### Crystals of space group P-4m2: density, formation energy, linear thermal expansion coefficient at 300 K and longitudinal speed of sound

The table below lists the density, formation energy, linear thermal expansion coefficient at 300 K and longitudinal speed of sound of 13 crystals of space group P-4m2, all calculated with PET-OMAD-S in UPET.

| crystal | density (g/cm³) | formation energy (eV/atom) | linear thermal expansion at 300 K (×10⁻⁶/K) | longitudinal speed of sound (km/s) |
|---|---|---|---|---|
| SiGe2C | 4.73 | 0.455 | 5.05 | 6.469 |
| GaBSb2 | 5.92 | 0.245 | 5.36 | 4.504 |
| NbSiC2 | 4.95 | 0.065 | 2.39 | 7.513 |
| SiGe2Sn | 4.92 | 0.061 | 4.51 | 4.477 |
| Si5Ge3 | 3.56 | 0.009 | 3.52 | 6.335 |
| Ga3InSb4 | 5.62 | -0.103 | 6.35 | 3.712 |
| Ga3InAs4 | 5.38 | -0.270 | 5.87 | 4.370 |
| Ga3InP4 | 4.35 | -0.337 | 5.06 | 5.364 |
| ZnHgSe2 | 6.94 | -0.423 | 5.50 | 3.467 |
| Zn4Te3Se | 5.66 | -0.457 | 10.56 | 3.820 |
| GaBN2 | 5.39 | -0.665 | 3.63 | 9.459 |
| MgHgS2 | 5.04 | -0.799 | 2.89 | 3.942 |
| TiAlN2 | 3.79 | -1.354 | 3.10 | 8.914 |

The largest linear thermal expansion coefficient at 300 K in the table belongs to Zn4Te3Se (10.56 ×10⁻⁶/K), and the smallest to NbSiC2 (2.39 ×10⁻⁶/K). In most cases, a crystal with a higher longitudinal speed of sound than another has a smaller linear thermal expansion coefficient at 300 K.

Among the departures from this tendency is SiGe2C. Its longitudinal speed of sound of 6.469 km/s exceeds the 3.942 km/s of MgHgS2, whereas its linear thermal expansion coefficient at 300 K (5.05 ×10⁻⁶/K) is larger than the 2.89 ×10⁻⁶/K found for MgHgS2. A consistent rise in linear thermal expansion coefficient at 300 K appears down the group in the series Ga3InP4 5.06 ×10⁻⁶/K, Ga3InAs4 5.87 ×10⁻⁶/K, Ga3InSb4 6.35 ×10⁻⁶/K.